The table below lists Poisson's ratio, shear modulus and longitudinal speed of sound for 8 crystals that contain germanium, calculated with PET-OMAD-S in UPET.

```
crystal               Poisson's ratio  shear modulus (GPa)  longitudinal speed of sound (km/s)
Mg2SiGeN4 (Pc)                  0.260                   92                                 8.7
Pd8Ge4Sn3Pb (Cm)                0.359                   38                                 4.1
Si3GeC2 (Imm2)                  0.216                  107                                 8.8
Ca3Ga3Ge2SnH3 (R3)              0.249                   31                                 4.4
Ta2SiGe (Pmmm)                  0.344                   60                                 4.6
Ge2Sn2TeSe3 (P4/mmm)            0.286                   24                                 3.6
SiGe3C2 (P6_3/mmc)              0.255                   58                                 5.5
Ge2SnPbBi4Te10 (P1)             0.271                   16                                 2.7
```

The highest longitudinal speed of sound in the table is that of Si3GeC2, at 8.8 km/s, and the lowest is that of Ge2SnPbBi4Te10, at 2.7 km/s. The data show that a higher shear modulus is usually found alongside a higher longitudinal speed of sound. One departure from this concerns Ca3Ga3Ge2SnH3 and Pd8Ge4Sn3Pb. Although the longitudinal speed of sound of Ca3Ga3Ge2SnH3 is higher, at 4.4 km/s against 4.1 km/s, its shear modulus is lower, at 31 GPa against 38 GPa. Of the crystals listed, 4 contain silicon. Their mean longitudinal speed of sound is 6.9 km/s, while that of the others is 3.7 km/s.